### Substitution energy, distance to the site's neighbours and change in volume per atom of point defects in crystals that contain tantalum

For each of 12 point defects in crystals that contain tantalum, the table gives substitution energy, distance to the site's neighbours and change in volume per atom. These are MACE-MPA-0 results obtained with MACE.

\begin{tabular}{lrrrrr}
\hline
crystal & crystal structure & defect & substitution energy (eV) & mean distance to neighbours (Å) & change in volume (\%) \\
\hline
Na2Ta4O11 & R-3c & Ag-doped, cell of 34 atoms & 3.32 & 2.662 & 0.3 \\
Ta2O5 & C2/c & Ce-doped, cell of 42 atoms & 0.40 & 2.237 & 3.0 \\
ZrTaB4 & P6/mmm & W-doped, cell of 24 atoms & 3.01 & 2.508 & -1.8 \\
ScTaC2 & R-3m & Si-doped, cell of 28 atoms & 2.82 & 2.461 & 3.3 \\
Ta4NbC5 & R-3m & Si-doped, cell of 40 atoms & 2.82 & 2.400 & 2.1 \\
Ta3NbN4 & Pmm2 & Mo-doped, cell of 32 atoms & 1.63 & 2.245 & -0.3 \\
Mg2TaN3 & C2/m & Mo-doped, cell of 36 atoms & 2.52 & 2.126 & -0.1 \\
Ta4NbC4 & I4/m & N-doped, cell of 36 atoms & -0.66 & 2.220 & -0.3 \\
Ta2N & CdI2 type & P-doped, cell of 27 atoms & 2.03 & 2.341 & 2.8 \\
TaCr2 & cubic Laves & Mo-doped, cell of 24 atoms & 0.31 & 2.520 & 1.3 \\
LuTaO4 & P2/c & Ti-doped, cell of 24 atoms & 1.42 & 2.019 & -0.8 \\
TaRe2 & I4/mmm & Nb-doped, cell of 27 atoms & -0.87 & 2.765 & 0.8 \\
\hline
\end{tabular}

In this table, distance to the site's neighbours does not follow change in volume per atom in any clear way. Change in volume per atom: maximum 3.3 % (Si-doped ScTaC2), minimum -1.8 % (W-doped ZrTaB4).

All defects are neutral, and their energies are for atom exchange with the pure elements.